Using VASP with vdW-DF-cx, the density of states near the Fermi level, density and lattice parameter a were computed for 6 crystals of the WC type. The table below summarises the results.

```
crystal,DOS within 0.2 eV of the Fermi level (states/eV per atom),density (g/cm³),a (Å)
MoP,0.389,7.39,3.2148
NbN,0.112,8.29,2.9385
MoN,0.542,9.16,2.8492
RuMo,0.898,11.40,2.7422
TaN,0.034,15.09,2.9312
WN,0.500,16.20,2.8466
```

The largest lattice parameter a in the table was that of MoP (3.2148 Å), and the smallest was that of RuMo (2.7422 Å). On the whole, where the lattice parameter a was larger, the density was lower. This tendency did not hold for TaN and MoN. Although TaN had the larger lattice parameter a (2.9312 Å against 2.8492 Å), its density of 15.09 g/cm³ was higher than the 9.16 g/cm³ of MoN. With almost the same lattice parameter a (2.9385 Å against 2.9312 Å), NbN and TaN still differed markedly in density (8.29 g/cm³ against 15.09 g/cm³).